# Computed mean nearest-neighbour distance and density across crystals of space group P4mm that contain phosphorus

For 6 crystals of space group P4mm that contain phosphorus, the table gives mean nearest-neighbour distance and density. The values come from PET-OMat-S calculations that I run in UPET 0.3.1.

<table>
<tr><th>crystal</th><th>mean nearest-neighbour distance (Å)</th><th>density (g/cm³)</th></tr>
<tr><td>Ba2Pd4Ge3P</td><td>2.76</td><td>7.440</td></tr>
<tr><td>Zn2PbAsP</td><td>2.61</td><td>6.095</td></tr>
<tr><td>Cu2GeAsP</td><td>2.50</td><td>5.643</td></tr>
<tr><td>Sr2SnBiP2</td><td>2.71</td><td>5.178</td></tr>
<tr><td>Li2Fe2SbP</td><td>2.43</td><td>4.979</td></tr>
<tr><td>Li2Fe2AsP</td><td>2.38</td><td>4.588</td></tr>
</table>

Crystals with a higher density mostly have a larger mean nearest-neighbour distance as well, though not without exception. Compare Zn2PbAsP with Sr2SnBiP2. The density is 6.095 g/cm³ for Zn2PbAsP and 5.178 g/cm³ for Sr2SnBiP2. The mean nearest-neighbour distance is 2.61 Å and 2.71 Å. So Zn2PbAsP has the higher density and yet the smaller mean nearest-neighbour distance. The density is highest for Ba2Pd4Ge3P, at 7.440 g/cm³, and lowest for Li2Fe2AsP, at 4.588 g/cm³. Whether all of these crystals can be made is not something these calculations show, and some exist only on paper.